The table lists the band gap, shortest interatomic distance, c/a ratio and density of 13 crystals that contain tellurium, calculated with PBEsol in the unnamed plane-wave code. Band gaps calculated with PBEsol are usually smaller than measured ones.

| crystal | structure | band gap (eV) | shortest distance (Å) | c/a | density (g/cm³) |
|---|---|---|---|---|---|
| WTe2 | P4_2/mnm | 0.0 | 2.659 | 0.542 | 9.37 |
| PtTe2 | P-3m1 | 0.0 | 2.675 | 1.237 | 10.83 |
| MgTe | wurtzite | 2.4 | 2.787 | 1.625 | 3.78 |
| TiTe2 | CdI2 type | 0.0 | 2.712 | 1.721 | 7.13 |
| CdGa2Te4 | I-4 | 1.1 | 2.631 | 1.931 | 5.76 |
| AgInTe2 | chalcopyrite | 0.1 | 2.746 | 1.985 | 6.01 |
| In2HgTe4 | I-4 | 0.5 | 2.805 | 1.991 | 6.49 |
| CdIn2Te4 | I-4 | 0.8 | 2.803 | 1.992 | 5.87 |
| SnTeO3 | R3c | 2.2 | 1.945 | 2.109 | 6.26 |
| GeTe | R3m | 0.5 | 2.833 | 2.514 | 6.35 |
| MoTe2 | 2H-MoS2 type | 0.3 | 2.688 | 3.882 | 8.57 |
| CoCuTe2 | R-3m | 0.0 | 2.556 | 5.029 | 8.50 |
| Bi2Te3 | tetradymite | 0.2 | 3.036 | 6.864 | 8.35 |

The density is 6.26 g/cm³ for SnTeO3 and 6.35 g/cm³ for GeTe, nearly equal, whereas the band gap is clearly different at 2.2 eV and 0.5 eV respectively. Crystals with a higher density tend to have a smaller band gap. Compared with AgInTe2, In2HgTe4 has a higher density (6.49 g/cm³ against 6.01 g/cm³) but a larger band gap (0.5 eV against 0.1 eV), contrary to the trend.